The table lists the maximum shift of a host atom and defect formation energy of 17 point defects in crystals that contain titanium, calculated with PET-MAD-S 1.6 in UPET 0.3.1.

\begin{tabular}{lrrrr}
\hline
crystal & crystal structure & defect & max. shift of a host atom (Å) & defect formation energy (eV) \\
\hline
Ti3NbSi4 & Pmmm & Si vacancy (site 2 of 2), cell of 31 atoms & 0.234 & 1.427 \\
Ti5Si3C & P6\_3/mcm & C-on-Si antisite, cell of 36 atoms & 0.223 & 1.883 \\
TiTaSi4 & Amm2 & Ti vacancy, cell of 29 atoms & 0.191 & 2.922 \\
Hf2TiN3 & I4/mmm & Hf vacancy, cell of 29 atoms & 0.135 & 2.224 \\
ZrTiN & Cmmm & N vacancy (next to 4 Ti and 2 Zr), cell of 23 atoms & 0.120 & 4.677 \\
Zr2HfTiN4 & R3m & Hf vacancy, cell of 31 atoms & 0.118 & 2.685 \\
Ti2CN & Pmmn & C vacancy, cell of 31 atoms & 0.105 & 1.235 \\
Ti3MoN2 & Imm2 & B interstitial, −3\% biaxial strain in the (001) plane, cell of 31 atoms & 0.103 & -0.440 \\
Hf4TiC5 & R-3m & C vacancy (site 2 of 3), cell of 39 atoms & 0.086 & 1.475 \\
Ti3Al8W & Amm2 & Al-on-Ti antisite (site 3 of 3), cell of 36 atoms & 0.085 & 1.477 \\
TiTaMo4 & Amm2 & Mo vacancy (next to 4 Mo, 2 Ta and 2 Ti), cell of 35 atoms & 0.085 & 3.012 \\
TiRu & CsCl type & Ru-on-Ti antisite, cell of 32 atoms & 0.065 & 4.216 \\
Ti2TaAl8Ru & Amm2 & Al-on-Ti antisite (site 1 of 2), cell of 36 atoms & 0.061 & 1.835 \\
TiNbC2 & P4/mmm & Ti vacancy, cell of 31 atoms & 0.055 & 6.649 \\
TiWN2 & Cm & W-on-Ti antisite (site 2 of 2), cell of 24 atoms & 0.033 & 3.104 \\
TiAlRu2 & P4/mmm & Ru vacancy, cell of 31 atoms & 0.024 & 2.342 \\
Ti5Ge3 & P6\_3/mcm & H interstitial, cell of 33 atoms & 0.011 & -0.571 \\
\hline
\end{tabular}

- In this table, maximum shift of a host atom and defect formation energy show no clear relation.
- Crystals that contain silicon (3 in the table) average 0.216 Å in maximum shift of a host atom, the rest 0.078 Å.
- At 0.234 Å, the maximum shift of a host atom of the Si vacancy in Ti3NbSi4 is the largest in the table. At 0.011 Å, that of the H interstitial in Ti5Ge3 is the smallest.

The energies given are for neutral defects whose atoms are exchanged with the pure elements.